Table of surface energy and mean nearest-neighbour distance: films that contain platinum

This table holds calculated surface energy and mean nearest-neighbour distance for 9 films that contain platinum. The calculations were done in MACE at the MACE-MPA-0 level.

| crystal | crystal structure | film | surface energy (J/m²) | mean nearest-neighbour distance (Å) |
|---|---|---|---|---|
| Pd2Pt(001) | I4/mmm | 5.9 Å | 1.6 | 2.781 |
| PtGe(010) | Pnma | 3.7 Å | 0.7 | 2.525 |
| SrIn2Pt(001) | Cmcm | 3.9 Å | 0.7 | 2.870 |
| PdPtBiSb(11-20) | P3m1 | 6.4 Å | 0.7 | 2.697 |
| PdPt3(111) | Cu3Au type | 9.1 Å | 1.6 | 2.791 |
| HfPtSi2(100) | Pmn2_1 | 8.2 Å | 1.1 | 2.535 |
| Zr4ZnPt(100) | C2/m | 21.4 Å | 1.9 | 2.877 |
| NiPtSi2(010) | Pmc2_1 | 17.3 Å | 1.8 | 2.327 |
| PtIr3(001) | Pmmn | 10.9 Å | 3.0 | 2.654 |

- The largest mean nearest-neighbour distance in the table belongs to Zr4ZnPt(100), at 2.877 Å. The smallest belongs to NiPtSi2(010), at 2.327 Å.
- Knowing the mean nearest-neighbour distance of a crystal in this table tells little about its surface energy.
- Two crystals of nearly equal mean nearest-neighbour distance, SrIn2Pt(001) at 2.870 Å and Zr4ZnPt(100) at 2.877 Å, have a clearly different surface energy, namely 0.7 J/m² and 1.9 J/m².